## Crystals of three elements: effective hole mass, effective electron mass and band gap

I calculated the effective hole mass, effective electron mass and band gap of 9 crystals of three elements with PBE, using Quantum ESPRESSO 7.5, and the table lists the results. The structures used here had been relaxed beforehand with PBEsol, not with the method of the calculations themselves.

```
crystal  structure  hole mass (mₑ)  electron mass (mₑ)  band gap (eV)
Sc2AlN3       C2/m           0.431               0.306          0.403
Cd2SeS        P3m1           0.290               0.093          0.746
AlBP2        P-4m2           0.352               0.356          0.526
YScN2         P3m1           0.447               0.688          1.254
RbLiS2        P3m1           1.456               0.717          1.445
In4SeS3         Pm           0.330               0.226          0.735
TlBiI4        Cmmm           0.419               0.300          0.832
SnSiO4    I4_1/amd           2.494               0.276          2.326
ScGaO3        P3m1           1.104               0.391          2.814
```

The largest effective hole mass in the table belongs to SnSiO4 (2.494 mₑ), the smallest to Cd2SeS (0.290 mₑ). Where one crystal has a larger band gap than another, its effective hole mass is usually larger too. Compare Cd2SeS and Sc2AlN3. Although the band gap of Cd2SeS (0.746 eV) is larger than that of Sc2AlN3 (0.403 eV), the effective hole mass of Cd2SeS (0.290 mₑ) is smaller than that of Sc2AlN3 (0.431 mₑ).